Properties of crystals that contain titanium: density of states near the Fermi level and volume per atom

This table collects calculated density of states near the Fermi level and volume per atom for 17 crystals that contain titanium. All values come from PBEsol calculations carried out in VASP.

```
crystal       structure  DOS within 0.2 eV of the Fermi level (states/eV per atom)  volume per atom (Å³)
TiFeTe4            P2/m                                                      0.748                  23.8
Ti4GeSn2C            Pm                                                      0.698                  18.2
Ti2Ni      antifluorite                                                      1.792                  16.0
TiWGe              I4mm                                                      0.471                  15.2
Ti2SiGe            Pmmm                                                      0.581                  14.9
Ti2WSi2          P4/mbm                                                      0.406                  14.4
ZrTi2O             Cmmm                                                      0.632                  14.4
TiZn2Pd          P4/mmm                                                      0.814                  14.4
HfTiSiC             R3m                                                      0.390                  14.0
Sr2TiNbO6          I4/m                                                      0.211                  12.4
Ba2TiVO6         P4/mmm                                                      0.260                  12.2
Na2TiWO6         P4/mmm                                                      0.070                  11.5
ZrTiN2            P-3m1                                                      0.423                  10.9
TiTa2N3             P-6                                                      0.241                  10.9
ZrTi2N3          I4/mmm                                                      0.381                  10.3
HfTi4C2N3           R3m                                                      0.283                  10.0
HfTi4CN4           Imm2                                                      0.358                   9.9
```

A higher density of states near the Fermi level generally goes with a larger volume per atom in this table, with some exceptions. One exception is ZrTi2N3: its density of states near the Fermi level of 0.381 states/eV per atom is higher than the 0.211 states/eV per atom of Sr2TiNbO6, but its volume per atom, 10.3 Å³, is smaller than that of Sr2TiNbO6, 12.4 Å³. The density of states near the Fermi level ranges from 0.070 states/eV per atom for Na2TiWO6 to 1.792 states/eV per atom for Ti2Ni.